## Calculated minimum direct gaps of crystals that contain indium

We calculated the minimum direct gaps of 20 crystals that contain indium with PBEsol, using ABINIT 10.8.3, and the results are collected in the following table. The structures entering these calculations had been optimized with PBE. The mean atomic mass is not a calculated quantity but follows directly from the chemical formula.

<table>
<tr><th>crystal</th><th>structure</th><th>minimum direct gap (eV)</th><th>mean atomic mass (u)</th></tr>
<tr><td>Al3InSb4</td><td>Amm2</td><td>0.6</td><td>85.4</td></tr>
<tr><td>Cs4VInP4</td><td>I222</td><td>0.2</td><td>82.1</td></tr>
<tr><td>InP</td><td>zinc blende</td><td>0.3</td><td>72.9</td></tr>
<tr><td>GaIn3P4</td><td>P-43m</td><td>0.5</td><td>67.3</td></tr>
<tr><td>GaIn2P3</td><td>P3m1</td><td>0.4</td><td>65.4</td></tr>
<tr><td>GaInS2</td><td>I222</td><td>0.2</td><td>62.2</td></tr>
<tr><td>GaInP2</td><td>R3m</td><td>0.5</td><td>61.6</td></tr>
<tr><td>HfIn2GeO7</td><td>Cm</td><td>2.3</td><td>53.9</td></tr>
<tr><td>ScInN2</td><td>P4/mmm</td><td>0.6</td><td>46.9</td></tr>
<tr><td>ScInN2</td><td>P-3m1</td><td>1.1</td><td>46.9</td></tr>
<tr><td>ScInN2</td><td>Cm</td><td>1.4</td><td>46.9</td></tr>
<tr><td>ScInN2</td><td>R-3m</td><td>1.3</td><td>46.9</td></tr>
<tr><td>ScInCu2O4</td><td>P-3m1</td><td>0.8</td><td>43.9</td></tr>
<tr><td>InAlN2</td><td>P4/mmm</td><td>2.1</td><td>42.5</td></tr>
<tr><td>ScInO3</td><td>R3c</td><td>2.6</td><td>41.6</td></tr>
<tr><td>ScInO3</td><td>I4/mcm</td><td>1.6</td><td>41.6</td></tr>
<tr><td>Sc2InN3</td><td>P-3m1</td><td>2.1</td><td>41.1</td></tr>
<tr><td>Al2In3BN6</td><td>P31m</td><td>0.8</td><td>41.1</td></tr>
<tr><td>InBO3</td><td>R-3c</td><td>2.9</td><td>34.7</td></tr>
<tr><td>Al3InN4</td><td>P-43m</td><td>2.4</td><td>31.5</td></tr>
</table>

Comparable values of the mean atomic mass (41.6 u for ScInO3 (R3c), 41.1 u for Al2In3BN6) are accompanied by distinctly different values of the minimum direct gap (2.6 eV and 0.8 eV). The minimum direct gap tends to be smaller where the mean atomic mass is higher, although the trend is not strict. One departure from the trend involves HfIn2GeO7 and Al2In3BN6: HfIn2GeO7 has the higher mean atomic mass of the two (53.9 u versus 41.1 u) but the larger minimum direct gap (2.3 eV versus 0.8 eV). The mean minimum direct gap is 0.4 eV for the 5 crystals that contain phosphorus and 1.5 eV for the rest of the set.